Here 7 crystals of space group C2 are listed with maximum atomic spin moments. These values were calculated in SIESTA with PBE. Relaxation of the structures was done separately, with PBEsol. No calculation enters the mean atomic mass. It is fixed by the composition.

```
crystal	max. spin moment of an atom (μB)	mean atomic mass (u)
KCrAs2S7	2.827	42.3
Co4Rh3Ru5	1.236	87.5
FeNi2Pd2Pt	3.078	96.9
Ni2Pt2RhRu	0.475	118.6
FePdSn3Pb	2.150	120.9
FePdSn2Pb2	2.402	135.7
FePdSnPb3	2.590	150.4
```

At 3.078 μB, FeNi2Pd2Pt has the largest maximum atomic spin moment in the table. At the other end stands Ni2Pt2RhRu, with 0.475 μB. In this table the maximum atomic spin moment and the mean atomic mass show no clear relation. The mean maximum atomic spin moment is 2.555 μB for crystals that contain palladium. There are 4 of them. The remaining crystals average 1.513 μB. A calculated crystal need not be one that can be made. Several of these exist only on paper.